Crystals that contain tellurium: calculated formation energy, effective electron mass and effective hole mass

Using GPAW 26.7.0, we computed the formation energy, effective electron mass and effective hole mass of 8 crystals that contain tellurium at the r2SCAN level. The results are listed in the table.

```
crystal      structure  formation energy (eV/atom)  electron mass (mₑ)  hole mass (mₑ)
ZnCd2Te2Se        Imm2                     −0.6107               0.096             0.2
Cd5Te3SeS           Pm                     −0.6199               0.098             0.2
Cd8Te3Se4S        P3m1                     −0.6729               0.098             0.3
Cd4TeSe2S           Cm                     −0.7003               0.106             0.3
Zn5HgTe3S3        P3m1                     −0.5969               0.137             0.3
Cd12TeSeS10         P1                     −0.7816               0.142             0.4
Mg3Zn2CdTe6         Pm                     −0.7943               0.149             0.3
K5NaTe3          P-62m                     −1.0390               0.278             1.3
```

Among the crystals considered, Zn5HgTe3S3 has the highest formation energy (−0.5969 eV/atom), whereas K5NaTe3 has the lowest formation energy (−1.0390 eV/atom). The effective electron mass and the formation energy are inversely correlated: where the effective electron mass is larger, the formation energy is usually lower. This trend is not without exceptions. Zn5HgTe3S3 has a larger effective electron mass than Cd8Te3Se4S (0.137 mₑ against 0.098 mₑ), yet its formation energy is higher (−0.5969 eV/atom against −0.6729 eV/atom). Separating the 5 crystals that contain sulfur from the rest gives mean values of the formation energy of −0.6743 eV/atom and −0.8147 eV/atom, respectively.